We begin with a table of 9 crystals that contain magnesium and their formation energy and mean nearest-neighbour distance. The values come from calculations with PET-OMAD-S+D3(BJ), carried out in UPET. The mean atomic mass in the table is not a result of the calculations. It follows directly from the formula.

```
crystal            formation energy (eV/atom)  mean atomic mass (u)  mean nearest-neighbour distance (Å)
MgPbP2 (I-42d)                          0.015                    73                               2.5245
MgGeSe3 (R3c)                          -0.504                    67                               2.4753
Mg5Te3Se2 (I-4m2)                      -0.910                    66                               2.6365
MgGeAs2 (I-42d)                        -0.186                    62                               2.4572
MgHfS3 (P4mm)                          -1.246                    60                               2.4165
MgZnCd2S4 (Cm)                         -0.907                    55                               2.3822
MgSe (wurtzite)                        -1.178                    52                               2.5404
MgZnSeS (R3m)                          -1.039                    50                               2.3903
NaMgP (P6_3mc)                         -0.425                    26                               2.6071
```

The mean nearest-neighbour distance of Mg5Te3Se2, 2.6365 Å, is the largest in the table, while that of MgZnCd2S4, 2.3822 Å, is the smallest. The mean nearest-neighbour distance and the formation energy seem to vary independently of each other in this table.